## Data on films with (001) faces: density of states near the Fermi level and work function

For 9 films with (001) faces, the density of states near the Fermi level and work function given here were obtained from r2SCAN calculations carried out with VASP 6.6.1. Each structure entered these calculations after a prior relaxation with LDA.

| crystal | crystal structure | film | DOS within 0.2 eV of the Fermi level (states/eV per atom) | work function (eV) |
|---|---|---|---|---|
| Co4Cu(001) | Immm | 6.1 Å | 0.826 | 4.3 |
| BaSrIrO4(001) | – | 13 Å, Sr at the surface | 0.519 | 2.9 |
| RhSn(001) | P2_13 | 5.1 Å | 0.493 | 4.4 |
| SeS(001) | P4/mmm | 13.7 Å | 0.396 | 5.2 |
| TiN(001) | rock salt | 10.4 Å | 0.393 | 2.7 |
| PdAs2(001) | Pa-3 | 8.9 Å | 0.380 | 5.0 |
| MgAg2(001) | Immm | 17.7 Å | 0.292 | 4.1 |
| Ag(001) | fcc | 16.0 Å | 0.244 | 4.2 |
| MoO2(001) | P4_2/mnm | 6.7 Å | 0.193 | 3.8 |

At one end of the range stands SeS(001), whose work function of 5.2 eV is the largest in the table, and at the other end TiN(001), with 2.7 eV. No evident connection between the work function and the density of states near the Fermi level emerges from these data.